**Calculated mean nearest-neighbour distance and formation energy of crystals of space group C2/m**

Calculated mean nearest-neighbour distance and formation energy are given for 11 crystals of space group C2/m. The calculations used MACE-MPA-0 and were run in MACE 0.3.16. The mean atomic mass requires no calculation beyond the formula of each crystal.

| crystal | mean nearest-neighbour distance (Å) | formation energy (eV/atom) | mean atomic mass (u) |
|---|---|---|---|
| Ca4CSI2 | 2.766 | -1.1903 | 57.27 |
| TiSiO4 | 1.811 | -2.9059 | 23.32 |
| TiPt2SnS8 | 2.431 | -0.5442 | 67.77 |
| Nb3Co8 | 2.554 | -0.0581 | 68.20 |
| TaAs2 | 2.621 | -0.4681 | 110.26 |
| Ta3S4 | 2.490 | -0.9437 | 95.87 |
| ZrNb2N3 | 2.201 | -1.2240 | 53.18 |
| Hf2Ti3O10 | 2.084 | -3.2061 | 44.04 |
| NiCu | 2.485 | 0.0285 | 61.12 |
| Mg2GeSn2O8 | 1.983 | -2.0499 | 37.43 |
| CdBiS2Br | 2.672 | -0.6283 | 93.08 |

In general, the mean atomic mass is higher where the mean nearest-neighbour distance is larger. The relation is a tendency, not a rule. Ca4CSI2 and Ta3S4 do not follow this tendency. Ca4CSI2 has the larger mean nearest-neighbour distance (2.766 Å against 2.490 Å), but its mean atomic mass (57.27 u) is lower than that of Ta3S4 (95.87 u). Of the crystals listed, Ca4CSI2 has the largest mean nearest-neighbour distance, at 2.766 Å, and TiSiO4 the smallest, at 1.811 Å.